# Calculated density and volume per atom of crystals of space group P4/mmm

Below are the density and volume per atom of 6 crystals of space group P4/mmm. These were computed, not measured. We used r2SCAN as run in the unnamed code. The mean atomic mass came from the formula alone, not from the calculations.

| crystal | mean atomic mass (u) | density (g/cm³) | volume per atom (Å³) |
|---|---|---|---|
| InSb | 118.3 | 6.79 | 28.92 |
| KScS2 | 37.0 | 2.77 | 22.25 |
| Cd2TeO | 92.1 | 7.15 | 21.40 |
| Ti3Al5 | 34.8 | 3.66 | 15.79 |
| NbRu | 97.0 | 10.21 | 15.78 |
| LuScN2 | 62.0 | 8.32 | 12.37 |

Density and volume per atom tended to move in opposite directions. A higher density usually came with a smaller volume per atom. InSb went against this. Its density was higher than that of KScS2 (6.79 g/cm³ against 2.77 g/cm³). Yet its volume per atom was larger: 28.92 Å³ against 22.25 Å³. Heavier atoms made InSb the denser crystal. Their mean mass was 118.3 u, against 37.0 u for KScS2. The larger volume per atom of InSb did not outweigh this. Density is mean atomic mass over volume per atom.